**Calculated band gaps of crystals that contain barium**

Here are the band gaps I calculated for 18 crystals that contain barium, using LDA as implemented in GPAW. Before these calculations, the structures were relaxed with PBE. The mean atomic mass in the table is not a result of the calculations but follows directly from the formula.

```
crystal     structure  mean atomic mass (u)  band gap (eV)
BaCaTi2O6        P4mm                  36.9           1.95
BaSrTi2O6      P4/mmm                  41.7           1.69
Ba2SrTi3O9      P-3m1                  43.3           1.67
BaSc2HfO6         R32                  50.2           2.67
Ba2ZrTiO6       Fm-3m                  51.0           2.21
Ba2TiMoO6       Fm-3m                  51.4           0.00
Ba2TiSnO6        Amm2                  53.7           1.82
Ba2NbSnO6      P4/mmm                  58.2           0.00
BaCu2O2      I4_1/amd                  59.3           1.36
Ba2TiTaO6      P4/mmm                  59.9           0.00
Ba2ZrHfO6      P4/mmm                  64.0           3.13
BaSi2          I4/mmm                  64.5           0.00
BaSrSO            R3m                  68.3           2.07
Ba2TaBiO6        Pmm2                  76.1           1.94
Ba2TaBiO6        C2/m                  76.1           2.44
BaRu2P2        I4/mmm                  80.3           0.00
BaZrAl4Au4       P4mm                 112.4           0.00
BaI2            P-62m                 130.4           2.88
```

With a band gap of 1.95 eV, BaCaTi2O6 is almost level with Ba2TaBiO6 (Pmm2) at 1.94 eV, but the mean atomic mass is 36.9 u for BaCaTi2O6 and 76.1 u for Ba2TaBiO6 (Pmm2). I looked for a link between the band gap and the mean atomic mass, but within this table there is none that stands out.